The table below lists shear modulus and formation energy for 11 crystals that contain titanium, all calculated with PET-OMat-S in UPET.

| crystal | structure | shear modulus (GPa) | formation energy (eV/atom) |
|---|---|---|---|
| HfTiNbVN4 | P2/m | 134.41 | -1.367 |
| TiCo2NiSi2 | P2_1/c | 61.95 | -0.590 |
| TiNb2Al8 | C2/m | 80.42 | -0.350 |
| TiAlAg2 | Cmcm | 40.87 | -0.091 |
| HfTi2N3 | C2/c | 136.59 | -1.778 |
| TiZn2 | I4/mmm | 49.22 | -0.187 |
| Ti2Nb3Ge3 | P6_3/mcm | 37.22 | -0.589 |
| ZrTi9Ge6 | Amm2 | 77.59 | -0.716 |
| TiPt6Si2 | P-6 | 43.12 | -0.648 |
| Hf2TiVN4 | P4mm | 133.52 | -1.590 |
| TiMoN | C2 | 79.40 | -0.856 |

Sorting by formation energy mostly sorts by shear modulus in reverse: crystals with a higher formation energy generally show a lower shear modulus. Compare TiNb2Al8 with TiPt6Si2: TiNb2Al8 has the higher formation energy, -0.350 eV/atom against -0.648 eV/atom, and still its shear modulus is higher, 80.42 GPa against 43.12 GPa. Likewise, TiZn2 has a higher formation energy than Ti2Nb3Ge3 (-0.187 eV/atom against -0.589 eV/atom), but a shear modulus that is higher (49.22 GPa against 37.22 GPa). Averaged over the 3 crystals that contain hafnium, the formation energy is -1.578 eV/atom. The others average -0.503 eV/atom. For formation energy, the range runs from -1.778 eV/atom for HfTi2N3 up to -0.091 eV/atom for TiAlAg2.